For each of 16 crystals of space group I4/mmm, the table gives the formation energy and volume per atom as calculated with PBE in Quantum ESPRESSO 7.5.

```
crystal	formation energy (eV/atom)	volume per atom (Å³)
Mg4ZnO5	-2.398	9.710
TiTaMo10	-0.093	15.987
Ti2CrN3	-1.315	9.349
CaN2	-0.505	12.985
Co2PdSi6	-0.385	13.845
Sc2GaInN4	-0.804	11.509
AgAuSn	-0.107	20.833
CrCd2O4	-1.235	11.901
Cr2Al	-0.088	12.625
Pt3W	-0.253	15.491
Co4RuSi10	-0.409	13.260
Hg4CBr4	0.293	23.454
CaFe2As2	-0.499	16.593
AuPdSn	-0.303	19.517
LiAu2P2	-0.122	18.506
SrMg2	-0.023	31.923
```

As a tendency, a larger volume per atom goes with a higher formation energy. CaFe2As2 and Cr2Al run against this: CaFe2As2 has the larger volume per atom (16.593 Å³ against 12.625 Å³), yet its formation energy is lower, -0.499 eV/atom against -0.088 eV/atom. Values of volume per atom range from 9.349 Å³ for Ti2CrN3 to 31.923 Å³ for SrMg2. Averaged over the 3 crystals that contain nitrogen, the volume per atom is 11.281 Å³. The remaining crystals average 17.203 Å³. PBE usually gives volumes slightly larger than measured, and so densities slightly too low.